**Substitution energy and change in volume per atom for point defects in crystals that contain nitrogen**

The table below lists 11 point defects in crystals that contain nitrogen with their substitution energy and change in volume per atom. All values were calculated with PET-OMat-S in UPET.

| crystal | crystal structure | defect | substitution energy (eV) | change in volume (%) |
|---|---|---|---|---|
| AlIn2N3 | P3m1 | Sn-doped, cell of 36 atoms | 2.898 | 2.466 |
| ZrTi4N5 | C2/m | Sn-doped, cell of 30 atoms | 6.320 | 2.152 |
| Hf3Sn3N8 | R-3m | In-doped, cell of 28 atoms | 0.999 | 0.597 |
| ZrHfN2 | P4/mmm | C-doped, cell of 32 atoms | 1.402 | 0.515 |
| Ga2InN3 | Cm | Cd-doped, cell of 24 atoms | 1.805 | 0.268 |
| GaAl3N4 | P3m1 | Fe-doped, cell of 32 atoms | 2.264 | 0.255 |
| VMo3N4 | P-3m1 | Mn-doped, cell of 32 atoms | 1.644 | −0.021 |
| Sc2AlN3 | Cmc2_1 | B-doped, cell of 36 atoms | 1.832 | −0.385 |
| Ga4AsN3 | P-43m | Si-doped, cell of 32 atoms | −0.645 | −0.675 |
| Ti3CN2 | Immm | Mn-doped, cell of 30 atoms | 3.003 | −1.046 |
| TiNb2MoN4 | P-3m1 | Mn-doped, cell of 32 atoms | 2.354 | −1.183 |

The highest substitution energy in the table belongs to Sn-doped ZrTi4N5 (6.320 eV). The lowest substitution energy belongs to Si-doped Ga4AsN3 (−0.645 eV). We do not see any clear link between change in volume per atom and substitution energy for these crystals. Crystals that contain titanium (3 of them) have a mean substitution energy of 3.892 eV, whereas the other crystals average 1.525 eV. The defects are neutral, and their energies are for atoms exchanged with the pure elements.